Each row of the table corresponds to one of 12 crystals of the WC type and gives its lattice parameter a and density. The values were calculated with PW91 using SIESTA.

```
crystal  a (Å)  density (g/cm³)
TiSe      3.45             5.95
NbP       3.34             6.36
TaP       3.33            11.00
TiS       3.28             4.41
WP        3.26            12.03
MoP       3.25             7.17
SiC       2.89             3.55
WN        2.88            15.75
TiO       2.83             5.41
VN        2.75             6.22
CuPt      2.73            15.24
CoCu      2.49             8.90
```

In this table, the lattice parameter a and the density show no clear relation to each other. Among the crystals listed, the largest lattice parameter a belongs to TiSe (3.45 Å) and the smallest lattice parameter a to CoCu (2.49 Å).